Ionisation energy, electron affinity and band gap of films with (11-20) faces

The table lists the ionisation energy, electron affinity and band gap of 13 films with (11-20) faces, all calculated with HSE06@PBE in GPAW 26.7.0. The crystal structures had been relaxed beforehand with a different method, PBE.

| crystal | crystal structure | film | ionisation energy (eV) | electron affinity (eV) | band gap (eV) |
|---|---|---|---|---|---|
| MgBe3O4(11-20) | P3m1 | 5.7 Å | 7.6 | 1.82 | 5.75 |
| SrCaBr4(11-20) | R-3m | 5.2 Å | 7.0 | 2.03 | 5.00 |
| ZnS(11-20) | P6_3mc | 9.6 Å | 7.0 | 3.37 | 3.59 |
| ZnBeSe2(11-20) | P3m1 | 3.9 Å | 6.9 | 2.67 | 4.25 |
| MgZnCdO3(11-20) | P3m1 | 10.1 Å | 6.8 | 4.32 | 2.47 |
| Zn2CdHgS4(11-20) | P3m1 | 4.0 Å | 6.8 | 3.61 | 3.16 |
| InAlN2(11-20) | P3m1 | 8.3 Å | 6.1 | 4.11 | 1.98 |
| GaAlAs2(11-20) | P3m1 | 4.0 Å | 6.0 | 3.44 | 2.60 |
| SiGe(11-20) | wurtzite | 3.9 Å, H-capped | 5.9 | 2.26 | 3.68 |
| CdTe(11-20) | wurtzite | 9.4 Å | 5.9 | 3.66 | 2.21 |
| GeSnTeSe(11-20) | R3m | 8.5 Å | 5.0 | 3.85 | 1.16 |
| KYS2(11-20) | R-3m | 6.1 Å | 5.0 | 1.91 | 3.05 |
| YAl6In2N9(11-20) | – | 10 Å, Y at the surface | 4.8 | 2.30 | 2.50 |

The ionisation energy ranges from 4.8 eV for YAl6In2N9(11-20) up to 7.6 eV for MgBe3O4(11-20). The band gap and the ionisation energy largely go together: a larger band gap usually comes with a higher ionisation energy. KYS2(11-20) and InAlN2(11-20) provide a counterexample. The band gap of KYS2(11-20) is larger (3.05 eV against 1.98 eV), but the ionisation energy of KYS2(11-20) is lower (5.0 eV against 6.1 eV). If we separate the 4 crystals that contain zinc from the rest, their mean ionisation energy is 6.9 eV, compared with 5.9 eV for the rest. Although the band gap of MgZnCdO3(11-20) (2.47 eV) is close to that of YAl6In2N9(11-20) (2.50 eV), their ionisation energies differ clearly: 6.8 eV against 4.8 eV.